## Calculated mean nearest-neighbour distance and density of crystals of space group Pm

For this exercise we take 15 crystals of space group Pm and tabulate their mean nearest-neighbour distance and density. Every value was calculated with PBE, using the unnamed code.

| crystal | mean nearest-neighbour distance (Å) | density (g/cm³) |
|---|---|---|
| Pd3PtSiGe3 | 2.50 | 9.687 |
| Ti4NiPt3Si8 | 2.44 | 7.167 |
| Al2In2SbAsP2 | 2.48 | 4.245 |
| Cd3Ni2Pt2Sn3 | 2.67 | 10.204 |
| Si3SnPbC3 | 2.05 | 5.684 |
| Ge3SnC4 | 1.81 | 5.817 |
| Zr4Pd3PtSi3Ge | 2.59 | 8.540 |
| Si3Ge2PbC2 | 2.12 | 5.622 |
| Fe2CoNiB4 | 1.96 | 7.176 |
| Mg2SiSnN4 | 1.88 | 4.113 |
| ZnSnF6 | 1.95 | 4.498 |
| SrEuO2 | 2.55 | 6.678 |
| NbCo4Ni3Si4 | 2.34 | 7.337 |
| ScAl2InCd2O8 | 2.00 | 5.418 |
| Al3Ga3Ni2Pt2 | 2.49 | 8.632 |

No crystal in the table exceeds the mean nearest-neighbour distance of Cd3Ni2Pt2Sn3, which is 2.67 Å, and none falls below that of Ge3SnC4, which is 1.81 Å. The density and the mean nearest-neighbour distance broadly rise together: the crystals with a higher density are, for the most part, those with a larger mean nearest-neighbour distance. Compare Fe2CoNiB4 with Al2In2SbAsP2. The density of Fe2CoNiB4 is higher (7.176 g/cm³ against 4.245 g/cm³), while its mean nearest-neighbour distance is smaller (1.96 Å against 2.48 Å).